The table brings together 7 crystals that contain nitrogen and their maximum zone-centre phonon frequency without LO shift, bulk modulus and density of states near the Fermi level, every figure the result of a calculation with PBE, run in Quantum ESPRESSO.

```
crystal           max. phonon at Γ, no LO shift (cm⁻¹)  bulk modulus (GPa)  DOS within 0.2 eV of the Fermi level (states/eV per atom)
CrN (rock salt)                                    220                 201                                                        1.2
ScV2BrN2 (P-6m2)                                   508                 147                                                        0.8
Ti2BrN (P-6m2)                                     397                 126                                                        0.7
HfTi2N3 (P-3m1)                                    553                 262                                                        0.4
ZrHfN2 (P4/mmm)                                    499                 259                                                        0.3
ZrHfN2 (P-6m2)                                     631                 254                                                        0.3
NbN (WC type)                                      520                 314                                                        0.1
```

Where the bulk modulus is higher, the density of states near the Fermi level is usually lower. One pair that breaks the pattern is CrN and Ti2BrN. Although CrN has a higher bulk modulus (201 GPa, compared with 126 GPa for Ti2BrN), its density of states near the Fermi level is higher (1.2 states/eV per atom, compared with 0.7 states/eV per atom).